## Table of maximum shift of a host atom and density of states near the Fermi level for aluminium interstitials

The following table gives the maximum shift of a host atom and density of states near the Fermi level for 12 aluminium interstitials. The values are results of PBEsol calculations run in VASP 6.6.1.

```
crystal	crystal structure	defect	max. shift of a host atom (Å)	DOS within 0.4 eV of the Fermi level (states/eV per atom)
BaAl9FeNi	P-6m2	Al interstitial, cell of 25 atoms	2.38	0.288
Al3In3As2N4	P3m1	Al interstitial, cell of 37 atoms	1.90	0.104
Al	P6_3/mmc	Al interstitial, cell of 37 atoms	1.14	0.396
Al3Ga3PN5	P3m1	Al interstitial, cell of 37 atoms	1.10	0.107
BaAl9Fe2	P6/mmm	Al interstitial, cell of 25 atoms	1.10	0.436
YAl3	P6_3/mmc	Al interstitial, cell of 25 atoms	1.08	0.303
Hf4Al2CN	P-3m1	Al interstitial, cell of 33 atoms	0.89	0.335
Ti2AlN	P6_3/mmc	Al interstitial, cell of 33 atoms	0.84	0.437
NbAl12	Im-3	Al interstitial, cell of 27 atoms	0.68	0.381
SrAl2	cubic Laves	Al interstitial, cell of 25 atoms	0.64	0.435
Al12W	Im-3	Al interstitial, cell of 27 atoms	0.61	0.302
Al2Cu	antifluorite	Al interstitial, cell of 25 atoms	0.14	0.268
```

For the crystals considered here, the maximum shift of a host atom and the density of states near the Fermi level vary largely independently of each other. A similar maximum shift of a host atom does not imply a similar density of states near the Fermi level. For the Al interstitial in Al3Ga3PN5 and the Al interstitial in YAl3, the maximum shift of a host atom is 1.10 Å and 1.08 Å, respectively, while the density of states near the Fermi level is 0.107 states/eV per atom and 0.303 states/eV per atom.

A comparison of group means shows that the 4 crystals that contain nitrogen average 0.246 states/eV per atom in density of states near the Fermi level, and the others 0.351 states/eV per atom. The crystals the Al interstitial in Ti2AlN and the Al interstitial in Al3In3As2N4 mark the two ends of the range in density of states near the Fermi level, with 0.437 states/eV per atom and 0.104 states/eV per atom, respectively.